## Crystals of three elements: density and mean nearest-neighbour distance

The table below holds 8 crystals of three elements. Its columns give the density and mean nearest-neighbour distance. The values come from calculations with PBEsol in GPAW. The mean atomic mass follows from the formula, not from the calculations.

| crystal | mean atomic mass (u) | density (g/cm³) | mean nearest-neighbour distance (Å) |
|---|---|---|---|
| BaSrAl8 (P4/nmm) | 44.1 | 3.267 | 2.8119 |
| KSnAs (P6_3/mmc) | 77.6 | 3.959 | 3.0652 |
| CaTiGa4 (P6/mmm) | 61.1 | 5.613 | 2.6540 |
| NbCu3Se4 (P-43m) | 74.9 | 5.667 | 2.4330 |
| Nb2SN (P6_3/mmc) | 58.0 | 7.324 | 2.2718 |
| LiTaO3 (R3c) | 47.2 | 7.364 | 1.9495 |
| WMo6C7 (P-6m2) | 60.3 | 9.849 | 2.1803 |
| Al4Ni2W3 (C222) | 86.3 | 10.186 | 2.5322 |

Crystals with a larger mean nearest-neighbour distance mostly have a lower density. This is a tendency, not a strict rule. One exception is Al4Ni2W3 against Nb2SN. Al4Ni2W3 has the larger mean nearest-neighbour distance (2.5322 Å against 2.2718 Å). Yet its density is higher: 10.186 g/cm³ against 7.324 g/cm³. The largest mean nearest-neighbour distance in the table is that of KSnAs. The smallest is that of LiTaO3.